## Band gap and ionisation energy in a set of films with (110) faces

For 12 films with (110) faces, the table lists the band gap and ionisation energy as computed with PBE. I ran all calculations in Quantum ESPRESSO. The geometries come from an earlier relaxation with PBEsol, not from the method used for the properties.

```
crystal       crystal structure                     film  band gap (eV)  ionisation energy (eV)
In2BN3(110)                   –   11 Å, B at the surface           0.15                   5.970
BAs(110)                      –  14 Å, As at the surface           0.32                   5.075
GaAlN2(110)              P4/mmm                    6.2 Å           0.49                   4.251
CdO(110)            zinc blende                    9.0 Å           0.51                   5.629
InSb(110)           zinc blende                   11.5 Å           0.61                   4.491
GaAs(110)           zinc blende                    8.0 Å           0.99                   4.944
AlN(110)                      –   9 Å, Al at the surface           1.05                   4.531
GaP(110)            zinc blende                   15.4 Å           1.09                   5.293
AlP(110)                      –   12 Å, P at the surface           1.23                   5.731
Si(110)                 diamond          5.8 Å, H-capped           1.49                   4.871
Ba2PtH6(110)               Cmce                    8.2 Å           2.06                   3.725
ZnS(110)            zinc blende                    7.6 Å           2.54                   6.043
```

Of all entries, ZnS(110) has the largest band gap (2.54 eV) and In2BN3(110) the smallest (0.15 eV). No consistent trend links the ionisation energy to the band gap among these crystals.